We calculated the surface energy and mean nearest-neighbour distance of 11 films that contain tantalum with PET-MAD-S 1.6, using UPET. The results are summarized in the table.

```json
[
  {"crystal": "TaTe4(100)", "crystal structure": "P4/mcc", "film": "13.2 Å", "surface energy (J/m²)": 0.1, "mean nearest-neighbour distance (Å)": 2.8883},
  {"crystal": "Ta2O5(010)", "crystal structure": "Cmmm", "film": "19.7 Å", "surface energy (J/m²)": 0.8, "mean nearest-neighbour distance (Å)": 1.9292},
  {"crystal": "YTaO4(010)", "crystal structure": "P2/c", "film": "11.1 Å", "surface energy (J/m²)": 0.9, "mean nearest-neighbour distance (Å)": 1.9544},
  {"crystal": "ZrTaC2(110)", "crystal structure": "P4/mmm", "film": "4.6 Å", "surface energy (J/m²)": 1.8, "mean nearest-neighbour distance (Å)": 2.1906},
  {"crystal": "Zr2TaSiC4(11-20)", "crystal structure": "P3m1", "film": "5.1 Å", "surface energy (J/m²)": 1.9, "mean nearest-neighbour distance (Å)": 1.9960},
  {"crystal": "Ti2TaC3(010)", "crystal structure": "Immm", "film": "4.4 Å", "surface energy (J/m²)": 2.0, "mean nearest-neighbour distance (Å)": 2.1243},
  {"crystal": "Ta2MoSi6(001)", "crystal structure": "C222", "film": "6.5 Å", "surface energy (J/m²)": 2.4, "mean nearest-neighbour distance (Å)": 2.5603},
  {"crystal": "TiTaRu2(110)", "crystal structure": "P4/mmm", "film": "4.4 Å", "surface energy (J/m²)": 2.4, "mean nearest-neighbour distance (Å)": 2.5412},
  {"crystal": "TaW(010)", "crystal structure": "Cmmm", "film": "11.4 Å", "surface energy (J/m²)": 2.9, "mean nearest-neighbour distance (Å)": 2.7401},
  {"crystal": "TaNbN(100)", "crystal structure": "P4/nmm", "film": "4.7 Å", "surface energy (J/m²)": 2.9, "mean nearest-neighbour distance (Å)": 2.0790},
  {"crystal": "Ta2CN(100)", "crystal structure": "Imm2", "film": "6.0 Å", "surface energy (J/m²)": 3.3, "mean nearest-neighbour distance (Å)": 2.1040}
]
```

Across these entries, the surface energy and the mean nearest-neighbour distance vary without an evident pattern between them. Among these crystals, TaTe4(100) has the largest mean nearest-neighbour distance (2.8883 Å) and Ta2O5(010) the smallest (1.9292 Å).